**Calculated ionisation energy, electron affinity and band gap of films that contain magnesium**

Below are the ionisation energy, electron affinity and band gap of 11 films that contain magnesium. They were calculated with WC. The program was SIESTA. The crystal structures had been relaxed beforehand with a different method, PBEsol.

| crystal | crystal structure | film | ionisation energy (eV) | electron affinity (eV) | band gap (eV) |
|---|---|---|---|---|---|
| Mg3Zn2O5(110) | I4/mmm | 8.5 Å | 4.6 | 2.56 | 2.08 |
| MgSiAs2(110) | I-42d | 12.6 Å | 5.2 | 4.20 | 0.97 |
| MgCdTe2(11-20) | P3m1 | 9.2 Å | 5.6 | 3.35 | 2.26 |
| MgCd4Te2Se3(11-20) | R3m | 8.8 Å | 5.6 | 3.96 | 1.68 |
| Mg2Zn3S5(11-20) | R3m | 7.7 Å | 6.2 | 3.14 | 3.07 |
| MgCdSeS(11-20) | R3m | 4.2 Å | 6.3 | 3.43 | 2.87 |
| MgZn2O3(100) | Cmc2_1 | 14.6 Å | 6.4 | 4.54 | 1.85 |
| MgGeO3(100) | C2/m | 21.3 Å | 6.5 | 4.55 | 1.93 |
| MgSiO3(100) | C2/m | 10.3 Å | 6.5 | 3.43 | 3.09 |
| Mg3Br4F2(100) | I4/mmm | 7.7 Å | 7.2 | 3.07 | 4.15 |
| MgTaNbO6(001) | P-42_1m | 9.2 Å | 7.5 | 5.67 | 1.79 |

MgTaNbO6(001) has the largest electron affinity in the table, at 5.67 eV. Mg3Zn2O5(110) has the smallest, at 2.56 eV. The table shows a tendency. The band gap mostly falls as the electron affinity grows. MgSiO3(100) and Mg3Zn2O5(110) go against this tendency. The electron affinity of MgSiO3(100) is larger, at 3.43 eV against 2.56 eV. Yet its band gap is larger, at 3.09 eV against 2.08 eV.